The table below lists the bulk modulus, mean nearest-neighbour distance, elastic constant C11 and Debye temperature of 10 crystals that contain platinum, all calculated with MACE-MPA-0 in MACE.

| crystal | structure | bulk modulus (GPa) | mean nearest-neighbour distance (Å) | C11 (GPa) | elastic Debye temperature (K) |
|---|---|---|---|---|---|
| PtPb | NiAs type | 81.0 | 2.8348 | 100.07 | 159 |
| Ga3In5Pt4 | P-43m | 84.2 | 2.7196 | 106.37 | 163 |
| Zn2PdPtO4 | R-3m | 122.1 | 1.9817 | 148.12 | 327 |
| Al4CoPt | P4/mmm | 139.1 | 2.4780 | 256.52 | 412 |
| CdPt3 | Cu3Au type | 170.7 | 2.8561 | 220.64 | 239 |
| Fe2NiPt | I4/mmm | 186.2 | 2.6259 | 239.05 | 365 |
| ScPt3 | Cu3Au type | 193.0 | 2.8431 | 271.38 | 299 |
| Zr2FePt3 | R-3m | 198.3 | 2.7194 | 344.18 | 328 |
| FeCo3Ni3Pt | P4mm | 201.2 | 2.5176 | 286.10 | 442 |
| FeCo2Pt | P4/mmm | 201.9 | 2.6031 | 274.43 | 398 |

Of all the crystals listed, FeCo2Pt has the highest bulk modulus, 201.9 GPa, while PtPb has the lowest, 81.0 GPa. There is a clear tendency here: where the bulk modulus is higher, the elastic constant C11 is usually higher too.

A departure from this is found for FeCo2Pt and Zr2FePt3. Although the bulk modulus of FeCo2Pt is higher (201.9 GPa versus 198.3 GPa), its elastic constant C11 is lower (274.43 GPa versus 344.18 GPa). If we pick out the 4 crystals that contain iron, their mean bulk modulus is 196.9 GPa, compared with 131.7 GPa for the remaining ones.